# Films that contain oxygen: band gap and electron affinity

Here is a table of 14 films that contain oxygen with their band gap and electron affinity, all calculated with PBE in CP2K.

\begin{tabular}{lrrrr}
\hline
crystal & crystal structure & film & band gap (eV) & electron affinity (eV) \\
\hline
MgHf2O5(001) & Cmcm & 15.7 Å & 3.775 & 1.74 \\
CaSeO3(110) & Pnma & 7.8 Å & 3.996 & 2.15 \\
Al2O3(0001) & R-3c & 6.6 Å & 4.982 & 2.16 \\
SrHfO3(100) & I4/mcm & 8.7 Å & 3.640 & 2.26 \\
LiTaO3(0001) & R-3 & 9.7 Å & 4.585 & 2.28 \\
Li6TeO6(10-11) & R-3 & 5.0 Å & 2.555 & 2.39 \\
Sr2MgWO6(100) & I4/m & 8.4 Å & 1.887 & 3.50 \\
PbSbBrO2(100) & I4mm & 5.9 Å & 1.073 & 4.16 \\
Hf3Se2O4(101) & – & 9 Å, Se at the surface & 1.490 & 4.43 \\
TiO2(100) & Pbcn & 9.2 Å & 2.317 & 5.42 \\
NbMnO4(100) & I-4m2 & 3.9 Å & 1.135 & 5.59 \\
In2Ge2O7(110) & C2/m & 10.6 Å & 1.432 & 5.93 \\
SnO2(010) & Pbcn & 11.7 Å & 0.836 & 6.52 \\
GeSnO4(100) & Cmmm & 9.8 Å & 0.394 & 7.50 \\
\hline
\end{tabular}

- At the top end of the electron affinity column sits GeSnO4(100) with 7.50 eV. At the bottom end sits MgHf2O5(001) with 1.74 eV.
- If you compare electron affinities and band gaps, the crystals with the larger electron affinities mostly have the smaller band gaps.
- Al2O3(0001) goes against this. Its electron affinity is larger than that of MgHf2O5(001) (2.16 eV against 1.74 eV), yet its band gap is larger (4.982 eV against 3.775 eV).